The following table covers 10 crystals that contain zinc. It shows their calculated mean nearest-neighbour distance, effective electron mass and effective hole mass, obtained with optPBE-vdW in VASP.

| crystal | structure | mean nearest-neighbour distance (Å) | electron mass (mₑ) | hole mass (mₑ) |
|---|---|---|---|---|
| NaZn2AlTe4 | I-42m | 2.712 | 0.12 | 0.285 |
| Zn3Be2Se4S | I-4m2 | 2.354 | 0.16 | 0.356 |
| Zn2AlAuTe4 | I-42m | 2.687 | 0.05 | 0.145 |
| Zn2GaPN4 | I-4 | 1.806 | 0.28 | 1.047 |
| Mg2ZnCdO4 | P3m1 | 2.017 | 0.26 | 1.034 |
| Zn2AlAgSe4 | I-42m | 2.476 | 0.10 | 0.277 |
| ZnAlPSe | R3m | 2.399 | 0.14 | 0.315 |
| Zn2AlAgTe4 | I-42m | 2.690 | 0.08 | 0.203 |
| Zn2GaAgSe4 | I-42m | 2.498 | 0.06 | 0.180 |
| Zn4AlGaAg2Se8 | Amm2 | 2.486 | 0.08 | 0.227 |

For most crystals here, the effective hole mass and the mean nearest-neighbour distance change in opposite directions. A larger effective hole mass usually comes with a smaller mean nearest-neighbour distance. NaZn2AlTe4 and Zn2GaAgSe4 go against this tendency. NaZn2AlTe4 has the larger effective hole mass of the two (0.285 mₑ and 0.180 mₑ), but its mean nearest-neighbour distance of 2.712 Å is larger than that of Zn2GaAgSe4, which is 2.498 Å.